### Calculated mean nearest-neighbour distance and surface energy for films that contain phosphorus

The table below lists the mean nearest-neighbour distance and surface energy of 8 films that contain phosphorus, all calculated with PET-MAD-S 1.6 in UPET 0.3.1.

```
crystal,crystal structure,film,mean nearest-neighbour distance (Å),surface energy (J/m²)
ScP(11-20),P6_3/mmc,9.2 Å,2.586,1.6
ZrVP(100),Pnma,9.8 Å,2.495,2.5
Al5P3N2(11-20),R3m,5.4 Å,2.072,0.8
In6AsP5(010),Cm,12.5 Å,2.539,0.7
Zn2GaPN4(100),I-4,8.9 Å,1.759,2.9
Ga4InP5(010),Cm,3.9 Å,2.313,0.7
Ba2Ag2BiP(11-20),P-6m2,4.7 Å,2.829,0.6
Ca4AsPI2(010),C2/m,4.4 Å,2.827,0.6
```

Looking down the columns, crystals with a higher surface energy usually show a smaller mean nearest-neighbour distance. For ScP(11-20) and Ga4InP5(010), the surface energy is 1.6 J/m² and 0.7 J/m², and the mean nearest-neighbour distance is 2.586 Å and 2.313 Å. Here the crystal with the higher surface energy has the larger mean nearest-neighbour distance, against the tendency.